Calculations with GFN1-xTB in tblite gave the Young's modulus and elastic constant C33 of the 10 crystals of two elements listed here.

<table>
<tr><th>crystal</th><th>structure</th><th>Young's modulus (GPa)</th><th>C33 (GPa)</th></tr>
<tr><td>GeSn4</td><td>R-3m</td><td>50</td><td>91.9</td></tr>
<tr><td>Si3Sn5</td><td>R3m</td><td>53</td><td>96.4</td></tr>
<tr><td>SiSn5</td><td>P-3m1</td><td>43</td><td>100.4</td></tr>
<tr><td>Si2Sn</td><td>I4_1/amd</td><td>83</td><td>113.3</td></tr>
<tr><td>Si5Sn3</td><td>R3m</td><td>69</td><td>128.3</td></tr>
<tr><td>AlP</td><td>R-3m</td><td>68</td><td>135.7</td></tr>
<tr><td>Ge3C</td><td>P-6m2</td><td>51</td><td>197.5</td></tr>
<tr><td>RuO2</td><td>rutile</td><td>184</td><td>330.8</td></tr>
<tr><td>NbRu11</td><td>R32</td><td>343</td><td>447.2</td></tr>
<tr><td>TaRu11</td><td>R32</td><td>371</td><td>472.2</td></tr>
</table>

A higher Young's modulus generally went together with a higher elastic constant C33. Si2Sn and Ge3C did not follow this tendency. Si2Sn had the higher Young's modulus of the two (83 GPa against 51 GPa), but its elastic constant C33 of 113.3 GPa was lower than the 197.5 GPa of Ge3C. The mean elastic constant C33 was 416.7 GPa for the 3 crystals that contain ruthenium, and 123.4 GPa for the rest.